# Crystals that contain lutetium: band gaps

The values in the table are not measured but calculated: band gaps for 7 crystals that contain lutetium, obtained with HSE03 in VASP 6.6.1. A relaxation with PBEsol preceded these calculations and provided the crystal structures. The mean atomic mass is not a result of the calculations. It follows directly from the chemical formula.

| crystal | mean atomic mass (u) | band gap (eV) |
|---|---|---|
| LuPtSb (half-Heusler) | 163.9 | 0.43 |
| LuPdSb (half-Heusler) | 134.4 | 0.29 |
| LuNiSb (half-Heusler) | 118.5 | 0.25 |
| LaLuO3 (P-6m2) | 72.4 | 2.92 |
| LuCl3 (P6_3/m) | 70.3 | 4.93 |
| Lu2Ti2O7 (Fd-3m) | 50.7 | 3.96 |
| LuSc2AlO6 (P-6m2) | 38.8 | 5.01 |

The largest band gap in the table is that of LuSc2AlO6, at 5.01 eV. At the other end stands LuNiSb, with 0.25 eV. If we order the crystals by band gap, the mean atomic mass mostly falls along the list. Check LuPtSb and LuNiSb for yourself. LuPtSb has the larger band gap (0.43 eV, against 0.25 eV for LuNiSb), yet its mean atomic mass (163.9 u) is higher than that of LuNiSb (118.5 u). Consider LuNiSb 0.25 eV, LuPdSb 0.29 eV, LuPtSb 0.43 eV. Here a single element moves down its group, and the band gap grows at each step. Of the crystals in the table, 3 contain antimony. Their mean band gap is 0.32 eV, compared with 4.21 eV for all the others.